The table below lists the Poisson's ratio and longitudinal speed of sound of 11 crystals of four elements, all calculated with MACE-MPA-0 in MACE 0.3.16.

```
crystal      structure  Poisson's ratio  longitudinal speed of sound (km/s)
Ba2AlOsS6        Fm-3m            0.384                               4.336
Al6InSb5P2         R3m            0.316                               4.724
CaRu2PbO6       P4/mmm            0.379                               5.646
Zn6TeSe3S2          Pm            0.303                               4.269
SrCaCd4Sb4        C2/m            0.346                               3.122
BaSr3Sb2O         I4mm            0.233                               3.831
Ni3IrSi2Ge2         Pm            0.302                               5.302
CoPt3Si3Ge          Pm            0.331                               4.864
Sc3Zn2GaO8        R-3m            0.311                               7.446
PtRu3Si2Ge2       Amm2            0.320                               5.079
Na4ZnAsP           R3m            0.301                               4.371
```

The Poisson's ratio ranges from 0.233 for BaSr3Sb2O to 0.384 for Ba2AlOsS6. The Poisson's ratio and the longitudinal speed of sound do not appear to be related in any systematic way here.